The table below lists the mean nearest-neighbour distance and longitudinal speed of sound of 12 crystals of space group P-3m1, calculated with HSE06 in the unnamed code.

```
crystal     mean nearest-neighbour distance (Å)  longitudinal speed of sound (km/s)
BaSrO2                                   2.6424                               4.763
VMo3N4                                   2.1192                               9.179
Y3Mg2Al                                  3.2062                               5.215
TiAlWC                                   2.2639                               6.560
Ti2VC3                                   2.1078                              10.644
BaSrLi2Bi2                               3.0966                               3.271
BaCaLi2Bi2                               3.0601                               3.394
ZrNbC2                                   2.2716                               8.851
Ta2VC3                                   2.1583                               7.364
Y2Se3                                    2.8341                               3.857
TaMo3N4                                  2.1494                               8.109
Y2O3                                     2.2638                               6.250
```

Mean nearest-neighbour distance and longitudinal speed of sound tend to move in opposite directions here, with some exceptions. One exception: Y3Mg2Al has the larger mean nearest-neighbour distance (3.2062 Å against 3.0601 Å for BaCaLi2Bi2), yet its longitudinal speed of sound (5.215 km/s) is higher than that of BaCaLi2Bi2 (3.394 km/s). Of all entries, Ti2VC3 has the highest longitudinal speed of sound at 10.644 km/s, while BaSrLi2Bi2 has the lowest at 3.271 km/s. For the 3 entries that contain barium, the mean longitudinal speed of sound comes to 3.809 km/s. For the rest it is 7.337 km/s.

These results say nothing about whether each crystal can be made. Several of the candidates exist only on paper.